### Calculated mean nearest-neighbour distance and surface energy for films that contain tin

The following table gives calculated mean nearest-neighbour distance and surface energy for 7 films that contain tin. The calculations used PBE and were carried out with VASP.

| crystal | crystal structure | film | mean nearest-neighbour distance (Å) | surface energy (J/m²) |
|---|---|---|---|---|
| SnSe(001) | rock salt | 15.1 Å | 2.88 | 0.17 |
| InPdSn(11-20) | P3m1 | 5.1 Å | 2.71 | 0.62 |
| BaAg2SnSe4(001) | I222 | 4.3 Å | 2.65 | 0.22 |
| Ga3Sn(010) | Cm | 7.8 Å | 2.61 | 0.22 |
| Ni3Sn4(001) | C2/m | 10.2 Å | 2.57 | 0.85 |
| Ni3Sn(100) | Pmmn | 8.5 Å | 2.56 | 1.38 |
| Sr2TiSnO6(100) | I4/m | 11.3 Å | 2.06 | 0.94 |

SnSe(001) shows the largest mean nearest-neighbour distance in the set, 2.88 Å, while Sr2TiSnO6(100) shows the smallest, 2.06 Å. As a tendency, the surface energy is lower for crystals whose mean nearest-neighbour distance is larger. InPdSn(11-20) and Ga3Sn(010) run against the tendency: with a mean nearest-neighbour distance of 2.71 Å against 2.61 Å, InPdSn(11-20) has the larger mean nearest-neighbour distance, whereas its surface energy, 0.62 J/m² against 0.22 J/m², is higher. Although their mean nearest-neighbour distance is almost equal, 2.57 Å for Ni3Sn4(001) and 2.56 Å for Ni3Sn(100), the surface energy differs markedly: 0.85 J/m² against 1.38 J/m².